### Density of states near the Fermi level and work function of films with (110) faces

Listed are 7 films with (110) faces with their density of states near the Fermi level and work function, as calculated with PBEsol+D3 in GPAW. Structural relaxation preceded the calculations and was done with PBEsol.

```
crystal,crystal structure,film,DOS within 0.2 eV of the Fermi level (states/eV per atom),work function (eV)
BeAlB(110),–,"9 Å, Al at the surface",0.1,4.600
MgAg(110),CsCl type,13.9 Å,0.4,4.128
SrSi2(110),I4_1/amd,7.8 Å,0.5,3.374
Ca2CdHg(110),–,"10 Å, Cd at the surface",0.8,3.296
Ca2MgHg(110),–,"10 Å, Mg at the surface",0.8,3.288
Ca2ZnHg(110),–,"10 Å, Zn at the surface",0.8,3.135
Li3Cd(110),Fm-3m,4.7 Å,0.6,3.095
```

Crystals with a larger work function generally have a lower density of states near the Fermi level. The tendency does not hold for Ca2CdHg(110) and Li3Cd(110): the work function of Ca2CdHg(110) is larger (3.296 eV against 3.095 eV), while its density of states near the Fermi level is higher (0.8 states/eV per atom against 0.6 states/eV per atom).

Crystals that contain calcium, 3 in number, average a work function of 3.240 eV, the others 3.799 eV. Among these crystals the work function is largest for BeAlB(110) (4.600 eV) and smallest for Li3Cd(110) (3.095 eV).